None of the values in this table are measured. The Fermi velocity and density of these 10 crystals of space group R-3m come from r2SCAN calculations carried out in VASP 6.6.1.

```
crystal	mean Fermi velocity (×10⁵ m/s)	density (g/cm³)
RbIrS2	2.4	5.7
Sr2N	5.1	3.5
HgZnTe2	6.0	8.3
TiPd	3.1	8.2
AlIr	7.4	12.9
YNb	4.8	6.4
MgPdO2	1.6	6.5
Cd2TeS	4.5	6.6
Ti2CN	6.2	5.1
MgAl	12.1	2.2
```

If you look for a link between Fermi velocity and density in these data, you will not find a clear one.